### Bulk modulus, density of states near the Fermi level and shear modulus of crystals that contain niobium

Each row is one of 15 crystals that contain niobium, with its bulk modulus, density of states near the Fermi level and shear modulus as calculated with PBEsol in the unnamed code.

| crystal | bulk modulus (GPa) | DOS within 0.2 eV of the Fermi level (states/eV per atom) | shear modulus (GPa) |
|---|---|---|---|
| Ti2NbAl5 (P4/mmm) | 123 | 0.46 | 82 |
| Hf5NbC3 (P31m) | 150 | 0.83 | 53 |
| TaNbSi4 (P4/mmm) | 188 | 0.28 | 138 |
| Ta2NbP3 (P-3m1) | 193 | 0.66 | 85 |
| Ta4NbMo (C2/m) | 212 | 1.04 | 64 |
| NbMo (Cmme) | 227 | 0.64 | 87 |
| Ti2TaNbW4 (P2/m) | 230 | 1.15 | 71 |
| TiNbRu2 (P4/mmm) | 245 | 0.75 | 92 |
| Ta2NbVC2 (P3m1) | 250 | 0.39 | 123 |
| TaNbRu3W (P4mm) | 259 | 0.99 | 70 |
| NbV2C (Cmcm) | 262 | 0.52 | 153 |
| TiNbCN (Pmm2) | 270 | 0.79 | 122 |
| Zr2TiNbN4 (P4/mmm) | 289 | 0.40 | 167 |
| NbW4 (R-3m) | 294 | 0.39 | 136 |
| TiTa2NbN4 (Pmm2) | 330 | 0.45 | 218 |

If we look down the density of states near the Fermi level column, Ti2TaNbW4 has the highest density of states near the Fermi level, 1.15 states/eV per atom, while TaNbSi4 has the lowest density of states near the Fermi level, 0.28 states/eV per atom. Most of the time, the crystal with the higher shear modulus is the one with the lower density of states near the Fermi level. Take TiNbCN and Ti2NbAl5, though. The shear modulus of TiNbCN is higher, 122 GPa to 82 GPa, but its density of states near the Fermi level, at 0.79 states/eV per atom, is higher than the 0.46 states/eV per atom of Ti2NbAl5. Next, Ti2TaNbW4 and Hf5NbC3 give us one more exception. Even though Ti2TaNbW4 has the higher shear modulus (71 GPa, compared with 53 GPa for Hf5NbC3), the density of states near the Fermi level of Ti2TaNbW4 is higher, at 1.15 states/eV per atom against 0.83 states/eV per atom. Now Ta2NbVC2 and TiNbCN are almost equal in shear modulus, 123 GPa and 122 GPa, yet their density of states near the Fermi level differs clearly, 0.39 states/eV per atom against 0.79 states/eV per atom. The 3 crystals that contain tungsten have a mean density of states near the Fermi level of 0.84 states/eV per atom, and the rest a mean of 0.60 states/eV per atom.